The table below lists the density, volume per atom and density of states at the Fermi level of 8 crystals of three elements, all calculated with r2SCAN in GPAW.

```
crystal	density (g/cm³)	volume per atom (Å³)	DOS at the Fermi level (states/eV per atom)
MgInAg2 (Heusler)	7.9	18.737	0.2
MgInPd2 (Heusler)	8.8	16.653	0.4
GeSn2C (P-4m2)	6.1	21.772	0.1
Si2GeC (P-4m2)	3.8	15.191	0.1
ZnInH3 (cubic perovskite)	5.4	11.246	0.1
Si4Ge3C (P-43m)	3.9	18.143	0.0
MgInNi2 (Heusler)	7.4	14.303	0.6
ZnCuH3 (cubic perovskite)	5.2	8.488	0.2
```

On the whole, a higher density goes with a higher density of states at the Fermi level in this table. Compared with ZnCuH3, GeSn2C has the higher density (6.1 g/cm³ against 5.2 g/cm³). Even so, its density of states at the Fermi level is lower: 0.1 states/eV per atom against 0.2 states/eV per atom.